Films with (010) faces: electron affinity and band gap

In this exercise we examine 19 films with (010) faces. The table reports their electron affinity and band gap, each calculated with r2SCAN as implemented in VASP.

| crystal | crystal structure | film | electron affinity (eV) | band gap (eV) |
|---|---|---|---|---|
| ZrGeO4(010) | Cmmm | 6.7 Å | 5.4 | 2.367 |
| IrAs2(010) | P2_1/c | 6.1 Å | 4.6 | 0.563 |
| V2Mn2O7(010) | C2/m | 12.8 Å | 4.5 | 0.686 |
| Sn2Te5(010) | C2/m | 10.7 Å | 4.2 | 0.515 |
| Ga6As5P(010) | Cm | 17.9 Å | 4.0 | 1.181 |
| Ga3AlN4(010) | Cm | 4.7 Å | 3.9 | 1.796 |
| In3SbAsP(010) | Cm | 8.9 Å | 3.8 | 1.280 |
| Al2GaInSb4(010) | Cm | 4.4 Å | 3.7 | 1.474 |
| Cd3Se2S(010) | Cmc2_1 | 3.7 Å | 3.7 | 2.221 |
| In3AsPN(010) | Cm | 4.0 Å | 3.6 | 1.884 |
| In5Sb2AsP2(010) | Cm | 4.4 Å | 3.5 | 1.759 |
| ZnCdTe2(010) | Cm | 8.8 Å | 3.5 | 2.038 |
| MgZnO2(010) | Cm | 6.5 Å | 3.2 | 2.613 |
| Zn2BeTeS2(010) | Imm2 | 7.8 Å | 3.1 | 1.929 |
| SrCaZn4P4(010) | C2/m | 6.0 Å | 3.1 | 1.101 |
| ZrHfO4(010) | Pc | 10.5 Å | 3.0 | 4.480 |
| ThTi2O6(010) | C2/m | 5.7 Å | 2.9 | 3.357 |
| MgSiN2(010) | Pna2_1 | 16.2 Å | 2.1 | 3.592 |
| Y2O3(010) | Pccn | 12.1 Å | 1.5 | 2.667 |

Among these crystals, ZrHfO4(010) has the largest band gap and Sn2Te5(010) the smallest. In most cases, the crystals whose band gap is larger are those whose electron affinity is smaller. Consider, as a counterexample, ZrGeO4(010) and SrCaZn4P4(010). The band gap is 2.367 eV for ZrGeO4(010) and 1.101 eV for SrCaZn4P4(010), whereas the electron affinity is 5.4 eV and 3.1 eV, so the electron affinity of ZrGeO4(010) is larger despite its larger band gap.